For each of 9 crystals of space group Pmc2_1, the table gives the formation energy, minimum direct gap and mean nearest-neighbour distance as calculated with LDA in SIESTA.

| crystal | formation energy (eV/atom) | minimum direct gap (eV) | mean nearest-neighbour distance (Å) |
|---|---|---|---|
| CdTiO3 | -2.708 | 2.2 | 1.99 |
| MgZnSe2 | -0.906 | 2.0 | 2.47 |
| LiTeH | -0.472 | 1.7 | 2.05 |
| InAlN2 | -1.096 | 1.6 | 1.94 |
| AlInP2 | -0.400 | 1.6 | 2.40 |
| MgCdTe2 | -0.552 | 1.6 | 2.77 |
| W2TeSe3 | -0.382 | 1.0 | 2.57 |
| ZnCdTe2 | -0.257 | 1.0 | 2.66 |
| InAlSb2 | -0.117 | 0.6 | 2.69 |

Where the formation energy is higher, the minimum direct gap is mostly smaller. The tendency does not hold for LiTeH and InAlN2. With -0.472 eV/atom against -1.096 eV/atom, LiTeH has the higher formation energy, but its minimum direct gap, 1.7 eV, is larger than that of InAlN2, 1.6 eV. At the top of the formation energy range is InAlSb2 with -0.117 eV/atom, and at the bottom is CdTiO3 with -2.708 eV/atom.